Crystals of space group Immm and their density, effective electron mass and minimum optical phonon frequency

This page gathers density, effective electron mass and minimum optical phonon frequency for 10 crystals of space group Immm. None of these numbers are measured. They come from r2SCAN calculations run in the unnamed code. Unlike the other columns, the mean atomic mass is taken from the formula and not from the calculations.

| crystal | density (g/cm³) | electron mass (mₑ) | mean atomic mass (u) | min. optical phonon at Γ (cm⁻¹) |
|---|---|---|---|---|
| Hf2GeSnO8 | 8.043 | 0.363 | 56.4 | 56 |
| Hf2SiSnO8 | 7.809 | 0.419 | 52.6 | 54 |
| SrCd2O3 | 6.681 | 0.234 | 60.1 | -126 |
| Sc3In2N5 | 6.072 | 0.343 | 43.5 | 112 |
| SrZn2O3 | 5.991 | 0.300 | 44.4 | 96 |
| HfTiSi2O8 | 5.902 | 0.900 | 34.2 | 74 |
| Si3GeO8 | 4.830 | 0.442 | 23.7 | 215 |
| Li2PdSe2 | 4.343 | 0.316 | 55.6 | 31 |
| Na3Ag2Cl5 | 3.535 | 0.385 | 46.2 | 40 |
| Li2PdS2 | 3.345 | 0.420 | 36.9 | 88 |

If you compare pairs of crystals, the one with the higher minimum optical phonon frequency mostly has the lower mean atomic mass. Compare Hf2GeSnO8 with Na3Ag2Cl5: Hf2GeSnO8 has a higher minimum optical phonon frequency (56 cm⁻¹ versus 40 cm⁻¹), and still its mean atomic mass of 56.4 u is higher than the 46.2 u of Na3Ag2Cl5.

We see the same kind of exception with Sc3In2N5 and HfTiSi2O8. With 112 cm⁻¹, Sc3In2N5 has a higher minimum optical phonon frequency than HfTiSi2O8 at 74 cm⁻¹, but Sc3In2N5 has a mean atomic mass of 43.5 u, which is higher than the 34.2 u found for HfTiSi2O8. Among these crystals, Si3GeO8 has the highest minimum optical phonon frequency (215 cm⁻¹) and SrCd2O3 the lowest (-126 cm⁻¹). In the table below, a negative phonon frequency stands for an imaginary one. An imaginary frequency means the structure is not stable in this form.